Density of states near the Fermi level and work function of 10 films that contain tin, from PBE calculations in VASP. Geometries come from a relaxation with PBEsol.

```
crystal          crystal structure                     film  DOS within 0.2 eV of the Fermi level (states/eV per atom)  work function (eV)
Sn3Pb2Sb5(100)                   –  15 Å, Pb at the surface                                                        0.4                3.99
LiSn2As2(11-20)                  –   8 Å, Sn at the surface                                                        0.3                4.01
CuSn4(110)                    Ccce                    8.3 Å                                                        0.4                4.02
In3Sn2(001)                      –  11 Å, Sn at the surface                                                        0.5                4.07
AuSn2(100)                    Pbca                    3.5 Å                                                        0.5                4.39
CuAg2Sn(100)                Pmn2_1                    9.2 Å                                                        0.2                4.45
AlGa2Co4Sn(110)                  –   8 Å, Sn at the surface                                                        0.6                4.50
CuAgPdSn(100)               Pmn2_1                    6.8 Å                                                        0.5                4.56
Fe3Sn(0001)               P6_3/mmc                    6.4 Å                                                        0.6                4.57
Mo3Sn(0001)               P6_3/mmc                    4.7 Å                                                        0.8                4.65
```

On the whole, the larger the work function, the higher the density of states near the Fermi level. Against the trend, CuAg2Sn(100) has a larger work function than Sn3Pb2Sb5(100), 4.45 eV against 3.99 eV, while its density of states near the Fermi level of 0.2 states/eV per atom is lower than the 0.4 states/eV per atom of Sn3Pb2Sb5(100).